Films with (010) faces: density of states near the Fermi level and work function

The table below lists the density of states near the Fermi level and work function of 13 films with (010) faces, calculated with LDA in SIESTA 5.4.2. All structures had first been relaxed with a separate method, r2SCAN.

<table>
<tr><th>crystal</th><th>crystal structure</th><th>film</th><th>DOS within 0.2 eV of the Fermi level (states/eV per atom)</th><th>work function (eV)</th></tr>
<tr><td>AlCuAg2(010)</td><td>Cm</td><td>8.9 Å</td><td>0.31</td><td>4.09</td></tr>
<tr><td>TiAl4Co(010)</td><td>Amm2</td><td>3.9 Å</td><td>0.75</td><td>4.11</td></tr>
<tr><td>PdPtSi2(010)</td><td>P2_1/m</td><td>5.3 Å</td><td>0.41</td><td>4.82</td></tr>
<tr><td>CaGaPt(010)</td><td>Pnma</td><td>8.8 Å</td><td>0.55</td><td>3.39</td></tr>
<tr><td>Zr3HfNbN5(010)</td><td>Imm2</td><td>9.0 Å</td><td>0.31</td><td>2.57</td></tr>
<tr><td>ZrHf3N4(010)</td><td>C2/m</td><td>4.8 Å</td><td>0.67</td><td>3.41</td></tr>
<tr><td>HfWO4(010)</td><td>Cmmm</td><td>3.5 Å</td><td>0.52</td><td>4.81</td></tr>
<tr><td>Zr2Hf3N5(010)</td><td>Immm</td><td>6.8 Å</td><td>0.39</td><td>2.36</td></tr>
<tr><td>TiTaAl2C4(010)</td><td>C2/m</td><td>7.7 Å</td><td>0.34</td><td>4.88</td></tr>
<tr><td>CuAsS(010)</td><td>Pnma</td><td>3.8 Å</td><td>0.17</td><td>5.27</td></tr>
<tr><td>CoPtSiGe(010)</td><td>Pmc2_1</td><td>6.0 Å</td><td>0.56</td><td>4.77</td></tr>
<tr><td>MoAs2(010)</td><td>C2/m</td><td>8.2 Å</td><td>0.61</td><td>4.72</td></tr>
<tr><td>IrRuO4(010)</td><td>Cmmm</td><td>12.6 Å</td><td>0.55</td><td>6.08</td></tr>
</table>

IrRuO4(010) has the largest work function, 6.08 eV, and Zr2Hf3N5(010) the smallest, 2.36 eV. Compare the density of states near the Fermi level and work function columns: no clear pattern links them. Mean work function: 2.78 eV for the 3 crystals that contain zirconium, 4.69 eV for all others.